The table lists 11 crystals of space group Cm with their band gaps, calculated with revPBE in Quantum ESPRESSO 7.5. Geometries: relaxed earlier with PBE. The mean atomic mass is not a calculated result. It follows from the formula.

| crystal | mean atomic mass (u) | band gap (eV) |
|---|---|---|
| In2B2SbN3 | 51.88 | 0.0 |
| NaZrTiBiO6 | 46.71 | 3.2 |
| GaIn5Sb4AsP | 103.06 | 0.0 |
| W4Si5Ge3 | 91.14 | 0.0 |
| Al4GaInN6 | 31.38 | 2.4 |
| LuGa3O6 | 48.01 | 2.5 |
| AlGa3O6 | 33.21 | 2.7 |
| AlGa2InO6 | 37.72 | 2.3 |
| Ga3InO6 | 42.00 | 1.5 |
| GaIn5As5P | 87.45 | 0.0 |
| Hf2Pt2SeS7 | 87.54 | 0.7 |

A mean band gap of 2.4 eV is found for the 5 crystals that contain oxygen, against 0.5 eV for the rest. A tendency is seen for the mean atomic mass to be lower in crystals whose band gap is larger. Against the tendency, the mean atomic mass of NaZrTiBiO6 is higher than that of Al4GaInN6 (46.71 u against 31.38 u), although NaZrTiBiO6 has the larger band gap (3.2 eV against 2.4 eV). The band gaps obtained with revPBE are usually underestimated relative to measurement.